Overview of density and volume per atom in elemental crystals

This table lists the density and volume per atom of 9 elemental crystals, as calculated with revPBE in VASP.

```
crystal,structure,density (g/cm³),volume per atom (Å³)
Os,fcc,21.86,14.4
Re,hcp,20.56,15.0
Au,Pm-3n,17.24,19.0
Bi,R-3m,9.09,38.2
Ga,P2_1/m,5.85,19.8
Ti,P6_3/mmc,4.46,17.8
Sr,fcc,2.52,57.6
Cs,bcc,1.72,128.3
Na,C2/c,0.97,39.5
```

Crystals with a higher density mostly have a smaller volume per atom. Compared with Ti, Bi has the higher density (9.09 g/cm³ against 4.46 g/cm³), yet its volume per atom, at 38.2 Å³ against 17.8 Å³, is larger.

Density is the mean atomic mass divided by the volume per atom. For Bi, the mean atomic mass of 209 u against 48 u for Ti more than makes up for its larger volume per atom, which is why Bi is the denser crystal. Of all entries, Cs has the largest volume per atom, at 128.3 Å³, and Os the smallest, at 14.4 Å³.